**Band gaps for crystals of space group Amm2 that contain oxygen: calculated values**

The table below gives the band gaps of 15 crystals of space group Amm2 that contain oxygen, as calculated with WC in GPAW. Before these calculations, the structures were relaxed with PBE. The mean atomic mass in the table was not calculated but follows from the formula of each crystal.

```
crystal     band gap (eV)  mean atomic mass (u)
MgZn3O4             1.145                 35.56
CaZn3O4             1.146                 37.53
WMoTeO9             1.002                 45.95
BaTiO3              2.328                 46.64
WGeO5               0.000                 48.07
NaLiTa2O6           2.496                 48.78
Sr2HfTiO6           2.746                 49.76
BaSrHfTiO6          2.789                 54.73
RbLiTa2O6           2.447                 55.03
AlFeBi2O6           0.928                 59.68
Ba2HfTiO6           2.785                 59.70
TiZnBi2O6           2.814                 62.72
ZrTiPb2O6           2.183                 64.95
NbVTl6O8            1.869                 93.63
TaNbTl6O8           1.061                101.76
```

No clear tendency is found when the band gap is compared with the mean atomic mass in this set.